The values below were calculated, not measured. They cover shortest interatomic distance, density and volume per atom for 9 elemental crystals and were obtained with PBE in the unnamed code.

<table>
<tr><th>crystal</th><th>structure</th><th>shortest distance (Å)</th><th>density (g/cm³)</th><th>volume per atom (Å³)</th></tr>
<tr><td>Sb</td><td>diamond</td><td>3.025</td><td>4.7</td><td>42.62</td></tr>
<tr><td>Te</td><td>P3_121</td><td>2.889</td><td>6.0</td><td>35.14</td></tr>
<tr><td>P</td><td>I4_132</td><td>2.162</td><td>1.8</td><td>28.59</td></tr>
<tr><td>Mo</td><td>diamond</td><td>2.463</td><td>6.9</td><td>22.99</td></tr>
<tr><td>Li</td><td>bcc</td><td>2.975</td><td>0.6</td><td>20.27</td></tr>
<tr><td>Si</td><td>Ia-3</td><td>2.341</td><td>2.5</td><td>18.45</td></tr>
<tr><td>Cr</td><td>diamond</td><td>2.206</td><td>5.2</td><td>16.54</td></tr>
<tr><td>Fe</td><td>diamond</td><td>2.110</td><td>6.4</td><td>14.46</td></tr>
<tr><td>B</td><td>I4_132</td><td>1.645</td><td>1.4</td><td>12.59</td></tr>
</table>

On the whole, a larger volume per atom went with a larger shortest interatomic distance in this table. Against this tendency, P had a larger volume per atom than Li (28.59 Å³ and 20.27 Å³) but a smaller shortest interatomic distance (2.162 Å and 2.975 Å). In volume per atom, the table spanned 12.59 Å³ (B) to 42.62 Å³ (Sb).